Crystals of two elements, calculated product of resistivity and mean free path, elastic constant C44 and phonon-limited resistivity at 300 K

The product of resistivity and mean free path, elastic constant C44 and phonon-limited resistivity at 300 K shown here for 13 crystals of two elements are calculated values. The unnamed code was used, with PBEsol as the method.

```
crystal   structure  resistivity × mean free path (×10⁻¹⁶ Ω m²)  C44 (GPa)  resistivity from phonons at 300 K (μΩ cm)
TaRe2     CdI2 type                                         5.8        143                                       13.8
NiMo3    Cu3Au type                                         5.9        149                                       11.4
VMo       CsCl type                                         6.0         54                                        5.1
NiW3     Cu3Au type                                         6.3        164                                       14.0
NbMo3        P4/mmm                                         7.5         91                                        4.5
Nb2Ru        I4/mmm                                         8.1         72                                       36.4
MgAu      CsCl type                                         8.7         58                                        5.7
YSe       rock salt                                        10.4         14                                       29.9
Li3Cu    Cu3Au type                                        10.6         21                                       13.9
InPd5           R32                                        10.9         40                                        8.0
TaIr3    Cu3Au type                                        13.1        278                                        8.0
GaCo      CsCl type                                        13.8        123                                        7.5
Al5Mo           R32                                        19.5         99                                       19.4
```

No clear relation between elastic constant C44 and product of resistivity and mean free path is seen in this table.